# Crystals that contain oxygen compared by Grüneisen parameter, heat capacity at 300 K, maximum zone-centre phonon frequency without LO shift and linear thermal expansion coefficient at 300 K

These 15 crystals that contain oxygen are listed with their Grüneisen parameter, heat capacity at 300 K, maximum zone-centre phonon frequency without LO shift and linear thermal expansion coefficient at 300 K, which we calculated with PET-OMAD-S in UPET.

```
crystal,structure,Grüneisen parameter at 300 K,isobaric heat capacity at 300 K (J/(K·mol of atoms)),"max. phonon at Γ, no LO shift (cm⁻¹)",linear thermal expansion at 300 K (×10⁻⁶/K)
Ga2O3,C2/m,1.0,18.81,726.4,6.0
In2Si2O7,C2/m,0.5,17.30,1125.5,2.5
AlBO3,R-3c,1.2,14.49,1238.7,6.3
NbO,Pm-3m,1.4,20.57,480.8,5.6
GaHO2,Pmn2_1,1.4,14.76,2186.3,9.1
LiNbO3,R-3,1.7,19.80,755.9,21.0
MgZnGe2O6,R3,1.2,18.55,678.0,7.5
InAuO2,P6_3/mmc,0.9,20.57,646.5,5.5
Ba2SnO4,I4/mmm,1.7,21.88,591.9,11.9
YCuO2,R-3m,0.4,20.32,669.5,2.7
KTlO2,R-3m,1.7,22.91,412.2,17.5
Rb2HgO2,I4/mmm,1.4,23.48,614.4,28.7
MgCdC2O6,R-3,1.1,15.90,1404.0,9.6
LaOF,R-3m,1.8,22.37,395.2,12.5
Si3GeO8,Pmmm,1.1,15.16,902.2,4.4
```

Heat capacity at 300 K and maximum zone-centre phonon frequency without LO shift roughly move against each other: where the heat capacity at 300 K is higher, the maximum zone-centre phonon frequency without LO shift is mostly lower. LiNbO3 breaks this: its heat capacity at 300 K is higher than that of MgZnGe2O6, 19.80 J/(K·mol of atoms) against 18.55 J/(K·mol of atoms), yet its maximum zone-centre phonon frequency without LO shift is higher, 755.9 cm⁻¹ against 678.0 cm⁻¹. The heat capacity at 300 K barely separates AlBO3 (14.49 J/(K·mol of atoms)) from GaHO2 (14.76 J/(K·mol of atoms)). The maximum zone-centre phonon frequency without LO shift does: 1238.7 cm⁻¹ against 2186.3 cm⁻¹. GaHO2 has the highest maximum zone-centre phonon frequency without LO shift in the table, 2186.3 cm⁻¹, while LaOF has the lowest, 395.2 cm⁻¹.